**Films with (001) faces and their calculated surface energy and mean nearest-neighbour distance**

This brief covers 12 films with (001) faces. Their surface energy and mean nearest-neighbour distance, as listed in the table, were calculated with MACE-MPA-0+D3(BJ) in MACE.

| crystal | crystal structure | film | surface energy (J/m²) | mean nearest-neighbour distance (Å) |
|---|---|---|---|---|
| Cs2CdF4(001) | I4/mmm | 7.4 Å | 0.28 | 2.5180 |
| AgCl(001) | rock salt | 10.9 Å | 0.36 | 2.7597 |
| MgSe(001) | rock salt | 16.3 Å | 0.58 | 2.6703 |
| AlAs(001) | Pa-3 | 7.0 Å | 0.62 | 2.4316 |
| PtSnSe(001) | P2_13 | 6.4 Å | 0.80 | 2.5366 |
| ZnSnO3(001) | C2/m | 18.0 Å | 0.88 | 1.9707 |
| SnSO(001) | P2_13 | 8.6 Å | 1.22 | 2.1550 |
| ZrO2(001) | P2_1/c | 7.8 Å | 1.41 | 2.0163 |
| LaScO3(001) | Pnma | 8.5 Å | 1.47 | 2.1193 |
| LaLuO3(001) | Pnma | 11.6 Å | 1.54 | 2.2012 |
| LiNbO3(001) | C2/c | 4.9 Å | 1.57 | 1.9038 |
| ZrSnO4(001) | I4_1/amd | 3.4 Å | 1.60 | 1.8421 |

The largest mean nearest-neighbour distance in the table belongs to AgCl(001) (2.7597 Å). The smallest belongs to ZrSnO4(001) (1.8421 Å). In general, the mean nearest-neighbour distance is smaller where the surface energy is higher, although the trend is not strict. The tendency does not hold for LaLuO3(001) compared with ZnSnO3(001). Although the surface energy of LaLuO3(001) is higher, 1.54 J/m² as opposed to 0.88 J/m², its mean nearest-neighbour distance of 2.2012 Å is larger than the 1.9707 Å of ZnSnO3(001).